**Crystals that contain silicon: mean nearest-neighbour distance and density of states near the Fermi level**

Calculations with PBEsol in GPAW 26.7.0 gave the mean nearest-neighbour distance and density of states near the Fermi level of 11 crystals that contain silicon, which are collected in this table. No calculation was needed for the mean atomic mass, which followed from the formula.

| crystal | structure | mean nearest-neighbour distance (Å) | mean atomic mass (u) | DOS within 0.2 eV of the Fermi level (states/eV per atom) |
|---|---|---|---|---|
| Ti3Co3Si2Sn | P-62m | 2.3877 | 55.03 | 0.8 |
| Ru2SiGe | Pmn2_1 | 2.4549 | 75.71 | 0.7 |
| Ti3Ir3Si2Ge | P-62m | 2.4894 | 94.34 | 0.7 |
| Ti6Si2Ge | P-62m | 2.5776 | 46.22 | 0.6 |
| Zr2Ru3MoSi3 | Amm2 | 2.5177 | 73.98 | 0.6 |
| TaSi | rock salt | 2.5548 | 104.52 | 0.6 |
| TaSi | I-4m2 | 2.5200 | 104.52 | 0.5 |
| Pd4SiGe | P-6m2 | 2.5384 | 87.73 | 0.5 |
| Hf2SiGe | Pmc2_1 | 2.6167 | 114.42 | 0.2 |
| Si5Ge3C2 | Imm2 | 2.0930 | 38.23 | 0.1 |
| Si7C | Cm | 2.1374 | 26.08 | 0.1 |

Where the mean atomic mass was higher, the mean nearest-neighbour distance was usually larger too. Ti3Ir3Si2Ge and Ti6Si2Ge went against this. With a mean atomic mass of 94.34 u, Ti3Ir3Si2Ge exceeded Ti6Si2Ge, at 46.22 u, yet the mean nearest-neighbour distance of Ti3Ir3Si2Ge was 2.4894 Å and thus smaller than the 2.5776 Å of Ti6Si2Ge. The calculated mean nearest-neighbour distance was largest for Hf2SiGe (2.6167 Å) and smallest for Si5Ge3C2 (2.0930 Å).

Whether every crystal listed can actually be made was not shown by these calculations. Some exist only on paper.